Calculations with PET-OMAD-S in UPET 0.3.1 gave the formation energy and longitudinal speed of sound of 9 crystals of two elements, which are listed here.

<table>
<tr><th>crystal</th><th>structure</th><th>formation energy (eV/atom)</th><th>longitudinal speed of sound (km/s)</th></tr>
<tr><td>Ge5Pb3</td><td>Pm</td><td>0.19</td><td>2.9</td></tr>
<tr><td>Cd2Si</td><td>antifluorite</td><td>0.19</td><td>3.6</td></tr>
<tr><td>Si7Ge3</td><td>R3m</td><td>0.01</td><td>6.6</td></tr>
<tr><td>InP</td><td>zinc blende</td><td>-0.20</td><td>4.7</td></tr>
<tr><td>LaZn5</td><td>P6/mmm</td><td>-0.28</td><td>4.2</td></tr>
<tr><td>IrMo</td><td>Pmma</td><td>-0.33</td><td>5.6</td></tr>
<tr><td>Sr2Hg</td><td>I4/mmm</td><td>-0.40</td><td>2.6</td></tr>
<tr><td>TaN</td><td>rock salt</td><td>-1.08</td><td>6.1</td></tr>
<tr><td>LiI</td><td>wurtzite</td><td>-1.33</td><td>2.3</td></tr>
</table>

Within this set, the longitudinal speed of sound does not follow the formation energy in any clear way.